The change in volume per atom, maximum gap near the Fermi level and distance to the site's neighbours of 12 germanium-doped crystals were computed in VASP at the PBE+D3(BJ) level and are listed here.

| crystal | crystal structure | defect | change in volume (%) | max. gap near the Fermi level (eV) | mean distance to neighbours (Å) |
|---|---|---|---|---|---|
| Sb2TeSe2 | R-3m | Ge-doped, +3% biaxial strain in the (0001) plane, cell of 35 atoms | -0.665 | 0.2 | 2.9926 |
| Sb2Te2Se | R3m | Ge-doped, cell of 35 atoms | -1.056 | 0.3 | 2.9068 |
| Sb2Se3 | Pnma | Ge-doped, cell of 40 atoms | -0.332 | 0.7 | 2.8482 |
| Bi2Sb2Te3S3 | R3m | Ge-doped, cell of 30 atoms | -1.724 | 0.5 | 2.8302 |
| Al3Tl3TeSe5 | Cm | Ge-doped, cell of 36 atoms | 0.251 | 0.4 | 2.7104 |
| BiSCl | Pnma | Ge-doped, cell of 24 atoms | -0.778 | 1.1 | 2.6755 |
| GaInS2 | R3m | Ge-doped, cell of 28 atoms | 0.906 | 0.6 | 2.5423 |
| Sn2SeS3 | P3m1 | Ge-doped, cell of 24 atoms | -1.679 | 0.4 | 2.5306 |
| AlAsSe2S2 | P-4 | Ge-doped, cell of 24 atoms | -2.036 | 1.1 | 2.3170 |
| Al3InO6 | R3 | Ge-doped, cell of 40 atoms | 1.812 | 3.2 | 1.9517 |
| SiO2 | I4/mcm | Ge-doped, cell of 24 atoms | 1.294 | 4.2 | 1.7974 |
| SbPO4 | P2_1/m | Ge-doped, cell of 24 atoms | 0.562 | 3.5 | 1.7704 |

Crystals with a larger distance to the site's neighbours mostly have a smaller maximum gap near the Fermi level. The tendency fails for Ge-doped Sb2Se3 and Ge-doped Sn2SeS3. Although Ge-doped Sb2Se3 has the larger distance to the site's neighbours, 2.8482 Å against 2.5306 Å, its maximum gap near the Fermi level of 0.7 eV is larger than the 0.4 eV of Ge-doped Sn2SeS3. At 4.2 eV, the maximum gap near the Fermi level of Ge-doped SiO2 is the largest in the set, and at 0.2 eV, that of Ge-doped Sb2TeSe2 is the smallest.